In this section we look at 12 crystals of space group P4/mmm that contain fluorine, whose formation energy, elastic constant C12 and elastic constant C11 were calculated with SevenNet-l3i5 in SevenNet and are given in the table below.

| crystal | formation energy (eV/atom) | C12 (GPa) | C11 (GPa) |
|---|---|---|---|
| RbNb4O5F | -2.2529 | 75.4 | 377.85 |
| CdPbF4 | -2.3152 | 64.8 | 109.41 |
| CuAgF2 | -0.8778 | 63.9 | 61.02 |
| NbTeF2 | -1.7111 | 19.6 | 215.23 |
| NbSF2 | -2.0189 | 2.3 | 244.01 |
| K2ReCl2F4 | -1.6971 | 27.0 | 81.60 |
| NaNb4O5F | -2.2129 | 86.2 | 388.91 |
| RbKMg2F6 | -3.3102 | 39.7 | 115.74 |
| Ag2ClF | -0.6983 | 40.1 | 49.03 |
| DyBi2O4F | -2.2028 | 86.8 | 174.06 |
| KCuF2 | -1.6911 | 44.5 | 62.03 |
| NaCuF2 | -1.8180 | 60.0 | 73.76 |

In most cases, a crystal with a higher elastic constant C11 has a lower formation energy, though this should be read as a tendency rather than a strict rule. The tendency does not hold for NbSF2 and CdPbF4. With a higher elastic constant C11 (244.01 GPa against 109.41 GPa), NbSF2 still has a higher formation energy (-2.0189 eV/atom against -2.3152 eV/atom). Another case of this kind is NaNb4O5F set beside RbKMg2F6: the elastic constant C11 of NaNb4O5F is higher (388.91 GPa versus 115.74 GPa), whereas its formation energy is higher, -2.2129 eV/atom against -3.3102 eV/atom for RbKMg2F6. The formation energy ranges from -3.3102 eV/atom for RbKMg2F6 up to -0.6983 eV/atom for Ag2ClF.